All the values in the table below come from calculations, not measurements: RPBE in VASP 6.6.1 was used to work out the band gap, ionisation energy and electron affinity of 9 films that contain tellurium. These calculations start from crystal structures that had been relaxed with another method, namely PBE.

| crystal | crystal structure | film | band gap (eV) | ionisation energy (eV) | electron affinity (eV) |
|---|---|---|---|---|---|
| GeTe(11-20) | R3m | 4.2 Å | 0.6 | 4.5 | 3.940 |
| PbTe(001) | rock salt | 16.4 Å | 1.0 | 4.5 | 3.560 |
| Ge2BiSbTe5(010) | Cm | 12.3 Å | 0.7 | 4.6 | 3.872 |
| Na2Bi2TeS3(010) | Cm | 10.4 Å | 1.0 | 4.6 | 3.617 |
| Pb2TeSe(11-20) | R-3m | 9.0 Å | 1.1 | 4.7 | 3.602 |
| ZnCdHgTe3(010) | – | 9 Å, Te at the surface | 1.1 | 5.1 | 3.925 |
| CdTe(110) | zinc blende | 11.7 Å | 1.4 | 5.2 | 3.848 |
| Zn2Cd2Hg2Te3Se3(010) | – | 9 Å, Se at the surface | 0.9 | 5.3 | 4.402 |
| Cd2TeSe(11-20) | P3m1 | 4.5 Å | 2.2 | 5.6 | 3.438 |

In most cases, a crystal whose ionisation energy is higher also has a larger band gap. Compare Zn2Cd2Hg2Te3Se3(010) with Pb2TeSe(11-20). Although Zn2Cd2Hg2Te3Se3(010) has the higher ionisation energy of the two (5.3 eV and 4.7 eV), its band gap of 0.9 eV is smaller than the 1.1 eV of Pb2TeSe(11-20). Of the crystals in the table, Cd2TeSe(11-20) has the largest band gap, at 2.2 eV, and GeTe(11-20) has the smallest, at 0.6 eV. Splitting the table in two is useful here: the 4 crystals that contain cadmium average 1.4 eV in band gap, and the others average 0.9 eV.